**Computed change in volume per atom, substitution energy and distance to the site's neighbours of selected point defects in crystals that contain boron**

For 8 point defects in crystals that contain boron, the change in volume per atom, substitution energy and distance to the site's neighbours given here were calculated with PET-MAD-S 1.6, using UPET.

| crystal | crystal structure | defect | change in volume (%) | substitution energy (eV) | mean distance to neighbours (Å) |
|---|---|---|---|---|---|
| SrB6 | Pm-3m | Na-doped, cell of 56 atoms | −0.556 | 2.65 | 3.0660 |
| AlBN2 | P3m1 | Ge-doped, −1% biaxial strain in the (0001) plane, cell of 36 atoms | 1.279 | 1.37 | 1.8622 |
| YB4 | P4/mbm | Ga-doped, cell of 40 atoms | 3.472 | 4.55 | 1.9701 |
| TaB2 | P6/mmm | Nb-doped, +0.75% biaxial strain in the (0001) plane, cell of 24 atoms | 0.127 | −0.23 | 2.4442 |
| WB2 | P6_3/mmc | C-doped, cell of 48 atoms | −0.218 | 2.68 | 1.6793 |
| AlMoB | Cmcm | Sn-doped, cell of 30 atoms | 1.870 | 1.88 | 2.4735 |
| WB3 | R-3m | C-doped, cell of 32 atoms | −0.343 | 1.49 | 1.6463 |
| Al2GaBP4 | Pmm2 | Si-doped, cell of 32 atoms | 2.140 | −0.99 | 2.3283 |

For the crystals listed, the substitution energy and the change in volume per atom appear to be unrelated in any clear way. Averaged over the 3 crystals that contain aluminium, the change in volume per atom is 1.763 %, compared with 0.496 % for the rest. The change in volume per atom is largest for Ga-doped YB4 and smallest for Na-doped SrB6, with values of 3.472 % and −0.556 %. The defects are neutral, and their energies are given for atoms exchanged with the pure elements.